The values in the table are computed ones: the density of states near the Fermi level, volume per atom and Fermi velocity of 10 crystals that contain tungsten, from RPBE runs in VASP.

| crystal | DOS within 0.2 eV of the Fermi level (states/eV per atom) | volume per atom (Å³) | mean Fermi velocity (×10⁵ m/s) |
|---|---|---|---|
| VWPC (R3m) | 0.537 | 12.39 | 3.3 |
| VW2 (Fmmm) | 0.595 | 15.51 | 5.8 |
| NiW2 (I4/mmm) | 1.396 | 14.70 | 2.0 |
| W2N (CdI2 type) | 0.669 | 12.55 | 4.5 |
| WB (Cmcm) | 0.414 | 10.64 | 6.5 |
| PtWSi (half-Heusler) | 1.250 | 17.64 | 2.7 |
| TiWN (P3m1) | 0.437 | 12.47 | 5.1 |
| WSiC2 (R3m) | 0.409 | 11.93 | 3.3 |
| PdWSi (half-Heusler) | 1.808 | 17.36 | 2.2 |
| VWCS (R3m) | 0.761 | 12.64 | 3.3 |

If you compare two crystals from the table, the one with the higher density of states near the Fermi level usually has the lower Fermi velocity. An example that breaks the trend is VW2, which has a higher density of states near the Fermi level than WSiC2 (0.595 states/eV per atom and 0.409 states/eV per atom) but a Fermi velocity that is higher (5.8 ×10⁵ m/s and 3.3 ×10⁵ m/s). A similar density of states near the Fermi level does not mean a similar Fermi velocity. WB and WSiC2 have 0.414 states/eV per atom and 0.409 states/eV per atom for the density of states near the Fermi level, but 6.5 ×10⁵ m/s and 3.3 ×10⁵ m/s for the Fermi velocity.